Calculated substitution energy, density of states near the Fermi level and maximum atomic spin moment of point defects in crystals that contain cobalt

Calculations with r2SCAN+rVV10 in the unnamed plane-wave code gave the substitution energy, density of states near the Fermi level and maximum atomic spin moment of 9 point defects in crystals that contain cobalt, which are listed in the table.

| crystal | crystal structure | defect | substitution energy (eV) | DOS within 0.4 eV of the Fermi level (states/eV per atom) | max. spin moment of an atom (μB) |
|---|---|---|---|---|---|
| MnCo2Si | Heusler | As-doped, cell of 32 atoms | 1.08 | 0.3 | 3.2 |
| AlFeCo2 | Heusler | Ga-doped, cell of 32 atoms | 0.50 | 0.4 | 2.9 |
| Al3Co | P4/mmm | Mn-doped, cell of 32 atoms | 0.64 | 0.4 | 2.8 |
| Co | hcp | Ga-doped, cell of 36 atoms | -0.16 | 0.8 | 1.8 |
| Co3CuN | Pm-3m | C-doped, cell of 40 atoms | 0.81 | 0.5 | 1.6 |
| Co2B | I4/mcm | P-doped, cell of 24 atoms | 0.30 | 0.7 | 1.5 |
| CoPtO2 | R-3m | Ni-doped, cell of 28 atoms | 0.68 | 0.2 | 1.5 |
| Al4CoNi3 | P4/mmm | Au-doped, cell of 64 atoms | 1.04 | 0.4 | 1.2 |
| Co3W | P6_3/mmc | Ti-doped, cell of 24 atoms | -1.19 | 0.6 | 0.7 |

The highest density of states near the Fermi level in the table belonged to Ga-doped Co (0.8 states/eV per atom), the lowest to Ni-doped CoPtO2 (0.2 states/eV per atom). Where the substitution energy was higher, the density of states near the Fermi level was usually lower. C-doped Co3CuN and Ga-doped AlFeCo2 went against this tendency. C-doped Co3CuN had the higher substitution energy (0.81 eV against 0.50 eV), yet its density of states near the Fermi level (0.5 states/eV per atom) was higher than that of Ga-doped AlFeCo2 (0.4 states/eV per atom). All defects were treated as neutral. Defect energies were computed for atoms exchanged with the pure elements.